### Point defects in crystals that contain antimony: maximum atomic spin moment and gap between filled and empty levels

Below are the maximum atomic spin moment and gap between filled and empty levels of 6 point defects in crystals that contain antimony. They come from r2SCAN+rVV10 calculations in the unnamed code.

\begin{tabular}{lrrrr}
\hline
crystal & crystal structure & defect & max. spin moment of an atom (μB) & gap between filled and empty levels (eV) \\
\hline
Sb2S3 & Pnma & Pd-doped, cell of 40 atoms & 0.34 & 0.645 \\
Ti2GaPt2Sb & I-42d & V-doped, cell of 24 atoms & 1.54 & 0.325 \\
GeSb2Te4 & R3m & W-doped, cell of 28 atoms & 1.98 & 0.168 \\
Sb2Te3 & R-3m & Nb-doped, cell of 35 atoms & 1.53 & 0.000 \\
GaSb & zinc blende & Mn-doped, cell of 32 atoms & 4.20 & 0.000 \\
TiCoSb & half-Heusler & Co vacancy, cell of 23 atoms & 0.26 & 0.000 \\
\hline
\end{tabular}

Here, knowing the gap between filled and empty levels says little about the maximum atomic spin moment.